# Density and mean nearest-neighbour distance of crystals that contain bismuth

The density and mean nearest-neighbour distance listed here for 18 crystals that contain bismuth are calculated values. We obtained them with r2SCAN in the unnamed plane-wave code. No calculation went into the mean atomic mass. It is derived from the formula of each crystal.

```json
[
  {"crystal": "Li8Ag4Bi3Sb (P-43m)", "mean atomic mass (u)": 77, "density (g/cm³)": 6.679, "mean nearest-neighbour distance (Å)": 2.892},
  {"crystal": "TaNbBi2O10 (Pm)", "mean atomic mass (u)": 61, "density (g/cm³)": 6.736, "mean nearest-neighbour distance (Å)": 1.945},
  {"crystal": "ScBiO3 (I4/mcm)", "mean atomic mass (u)": 60, "density (g/cm³)": 7.720, "mean nearest-neighbour distance (Å)": 2.139},
  {"crystal": "Ba8Bi4H2O (I4/mmm)", "mean atomic mass (u)": 130, "density (g/cm³)": 6.090, "mean nearest-neighbour distance (Å)": 2.978},
  {"crystal": "CuPd3Sn2Bi2 (Pmm2)", "mean atomic mass (u)": 130, "density (g/cm³)": 10.123, "mean nearest-neighbour distance (Å)": 2.703},
  {"crystal": "LaMnBiO (P4/nmm)", "mean atomic mass (u)": 105, "density (g/cm³)": 7.715, "mean nearest-neighbour distance (Å)": 2.612},
  {"crystal": "InBi (R-3m)", "mean atomic mass (u)": 162, "density (g/cm³)": 9.108, "mean nearest-neighbour distance (Å)": 3.448},
  {"crystal": "Ni2SnBi (P-6m2)", "mean atomic mass (u)": 111, "density (g/cm³)": 10.261, "mean nearest-neighbour distance (Å)": 2.577},
  {"crystal": "Pt4BiSb7 (R3)", "mean atomic mass (u)": 153, "density (g/cm³)": 10.947, "mean nearest-neighbour distance (Å)": 2.696},
  {"crystal": "Al2BiP (R3m)", "mean atomic mass (u)": 73, "density (g/cm³)": 4.718, "mean nearest-neighbour distance (Å)": 2.474},
  {"crystal": "Ti3Bi (P6_3/mmc)", "mean atomic mass (u)": 88, "density (g/cm³)": 7.905, "mean nearest-neighbour distance (Å)": 2.878},
  {"crystal": "AlGaBiP (P3m1)", "mean atomic mass (u)": 84, "density (g/cm³)": 5.448, "mean nearest-neighbour distance (Å)": 2.470},
  {"crystal": "Li2HgBi (F-43m)", "mean atomic mass (u)": 106, "density (g/cm³)": 7.689, "mean nearest-neighbour distance (Å)": 3.097},
  {"crystal": "Ga4BiSbAs2 (Pmm2)", "mean atomic mass (u)": 95, "density (g/cm³)": 5.966, "mean nearest-neighbour distance (Å)": 2.545},
  {"crystal": "K2TaBiO6 (P4/mmm)", "mean atomic mass (u)": 56, "density (g/cm³)": 6.907, "mean nearest-neighbour distance (Å)": 2.178},
  {"crystal": "BaAl2Pb3Bi2O12 (I4mm)", "mean atomic mass (u)": 71, "density (g/cm³)": 8.914, "mean nearest-neighbour distance (Å)": 2.121},
  {"crystal": "AgAuPdBi (R-3m)", "mean atomic mass (u)": 155, "density (g/cm³)": 13.344, "mean nearest-neighbour distance (Å)": 2.909},
  {"crystal": "MgBiSbO6 (P4_2nm)", "mean atomic mass (u)": 50, "density (g/cm³)": 6.960, "mean nearest-neighbour distance (Å)": 2.011}
]
```

Of the crystals listed, InBi has the largest mean nearest-neighbour distance (3.448 Å) and TaNbBi2O10 the smallest (1.945 Å). Across the table, a higher mean atomic mass tends to go with a larger mean nearest-neighbour distance. Ni2SnBi and Li8Ag4Bi3Sb are an example where the tendency fails: the mean atomic mass of Ni2SnBi is higher (111 u against 77 u), and still its mean nearest-neighbour distance, 2.577 Å, is smaller than the 2.892 Å found for Li8Ag4Bi3Sb. Likewise, the mean atomic mass of Pt4BiSb7 (153 u) is higher than the mean atomic mass of Li2HgBi (106 u), whereas the mean nearest-neighbour distance of Pt4BiSb7 (2.696 Å) is smaller than that of Li2HgBi (3.097 Å).